### Calculated net spin moment per atom and formation energy of crystals that contain manganese

Calculations with PBE in Quantum ESPRESSO supply the net spin moment per atom and formation energy of 7 crystals that contain manganese, and these values make up the table below. The column of mean atomic masses is derived from the formulas and not from the calculations.

```
crystal             net moment per atom (μB)  formation energy (eV/atom)  mean atomic mass (u)
La2MnFeO6 (P4/mmm)                     0.655                     -2.4853                    48
Mn2BiSbO6 (Cm)                         0.800                     -1.3983                    54
Mn3Ni4Pd (Cmmm)                        1.644                     -0.0709                    63
MnGe (P2_13)                           1.006                     -0.1295                    64
MnFe2Ni3Pd2 (Pmm2)                     1.565                     -0.0618                    69
Mn2ZnSe4 (spinel)                      1.132                     -0.5030                    70
MnCdTe2 (R3m)                          1.250                     -0.2703                   106
```

The net spin moment per atom is largest for Mn3Ni4Pd, which reaches 1.644 μB, and smallest for La2MnFeO6, which has 0.655 μB. A general tendency may be observed here: the higher the formation energy, the larger, as a rule, the net spin moment per atom. One exception is MnGe. Its formation energy of -0.1295 eV/atom exceeds the -0.5030 eV/atom of Mn2ZnSe4, while its net spin moment per atom, at 1.006 μB, is smaller than that of Mn2ZnSe4, at 1.132 μB.